### Computed Young's modulus and minimum direct gap of crystals that contain silver

I calculated the Young's modulus and minimum direct gap of 7 crystals that contain silver with PBE+D3 in SIESTA 5.4.2. The results are in the table.

\begin{tabular}{lrrr}
\hline
crystal & structure & Young's modulus (GPa) & minimum direct gap (eV) \\
\hline
NaAgBrCl & R3m & 25.0 & 2.560 \\
InAgI4 & P2/m & 24.6 & 0.776 \\
Li2Ag2TeSe & P4mm & 34.3 & 0.351 \\
Na2Ag2TeSe & P4mm & 43.9 & 0.271 \\
K2Ag2TeSe & P4mm & 28.5 & 0.716 \\
CsAgF2 & P4/mmm & 31.1 & 2.024 \\
InAgTeS & I2\_12\_12\_1 & 32.5 & 0.358 \\
\hline
\end{tabular}

- Of the crystals in the table, NaAgBrCl has the largest minimum direct gap, 2.560 eV, and Na2Ag2TeSe the smallest minimum direct gap, 0.271 eV.
- The minimum direct gap and the Young's modulus mostly run opposite: where the minimum direct gap is larger, the Young's modulus tends to be lower.
- Not every pair follows the tendency. NaAgBrCl has a larger minimum direct gap than InAgI4 (2.560 eV against 0.776 eV), yet its Young's modulus of 25.0 GPa is higher than the 24.6 GPa of InAgI4.
- Down one group, with the rest of the formula fixed, the minimum direct gap has no consistent direction: Li2Ag2TeSe 0.351 eV, Na2Ag2TeSe 0.271 eV, K2Ag2TeSe 0.716 eV.
- The mean minimum direct gap is 0.424 eV for the 4 crystals that contain tellurium and 1.787 eV for the remainder.